Calculations with PBEsol in Quantum ESPRESSO gave the densities of states near the Fermi level of 7 crystals of space group R-3m that contain nitrogen. The table shows the results. The formula alone gives the mean atomic mass. No calculation is needed for it.

| crystal | mean atomic mass (u) | DOS within 0.2 eV of the Fermi level (states/eV per atom) |
|---|---|---|
| Hf4CN3 | 96.00 | 0.267 |
| Hf5B4N | 94.97 | 0.368 |
| HfTa2Nb2N5 | 79.62 | 0.405 |
| ZrTa2Nb2N5 | 70.90 | 0.412 |
| TiTa2Nb2N5 | 66.56 | 0.446 |
| Zr2Mo2C3N | 53.05 | 0.369 |
| Zr4VN5 | 48.59 | 0.450 |

The density of states near the Fermi level is highest for Zr4VN5, at 0.450 states/eV per atom. It is lowest for Hf4CN3, at 0.267 states/eV per atom. There is an inverse trend between the density of states near the Fermi level and the mean atomic mass. Crystals with a higher density of states near the Fermi level mostly show a lower mean atomic mass. ZrTa2Nb2N5 and Zr2Mo2C3N break the pattern. The density of states near the Fermi level is 0.412 states/eV per atom for ZrTa2Nb2N5 and 0.369 states/eV per atom for Zr2Mo2C3N. The mean atomic mass is 70.90 u for ZrTa2Nb2N5 and 53.05 u for Zr2Mo2C3N, so that of ZrTa2Nb2N5 is higher. Hf5B4N and Zr2Mo2C3N have nearly the same density of states near the Fermi level, 0.368 states/eV per atom and 0.369 states/eV per atom. Their mean atomic mass differs clearly: 94.97 u against 53.05 u. We can split the table in two. The 3 crystals that contain hafnium average 0.347 states/eV per atom in density of states near the Fermi level. The others average 0.419 states/eV per atom.